Calculated band gap and volume per atom of crystals that contain zinc

The table below lists the band gap and volume per atom of 9 crystals that contain zinc, calculated with PBE+D4 in VASP.

```
crystal     structure  band gap (eV)  volume per atom (Å³)
Li2ZnAl          Pmma          0.000                 14.63
ZnSiN2          P-6m2          0.000                 11.49
Ba2ZnN2        I4/mmm          0.494                 22.21
ZnCdSe2          P3m1          0.702                 25.64
Zn3SeS2          C222          1.148                 18.53
Zn2Cd2SeS3       P3m1          1.164                 23.11
ZnSe         wurtzite          1.332                 22.73
Zn2BrCl3         P3m1          3.211                 22.36
Mg3ZnO4          R-3m          3.268                  9.53
```

In this table, the volume per atom and the band gap show no clear relation.